The table collects the calculated Grüneisen parameter and Drude plasma energy of 14 crystals of space group Fm-3m, obtained with PBEsol as implemented in VASP.

```
crystal  Grüneisen parameter at 300 K  Drude plasma energy (eV)
TaV3                             1.67                       7.7
V3Cr                             1.57                       7.8
W3Mo                             1.70                       7.6
VW3                              1.60                       7.1
Nb3Mo                            1.72                       8.8
VCr3                             1.53                       6.7
V3W                              1.61                       8.0
WMo3                             1.66                       7.8
Ta3V                             1.75                       8.2
TaMo3                            1.59                       7.4
TaW3                             1.63                       7.3
Ta3Mo                            1.76                       8.5
NbMo3                            1.56                       7.8
Ta3W                             1.74                       8.6
```

The highest Drude plasma energy in the table is found for Nb3Mo (8.8 eV), and the lowest Drude plasma energy for VCr3 (6.7 eV). A broad positive relation between Drude plasma energy and Grüneisen parameter is seen: the crystals with a higher Drude plasma energy mostly show a larger Grüneisen parameter. Counter to the trend, NbMo3 shows a Grüneisen parameter of 1.56, which is smaller than the 1.63 found for TaW3, even though NbMo3 has the higher Drude plasma energy (7.8 eV against 7.3 eV).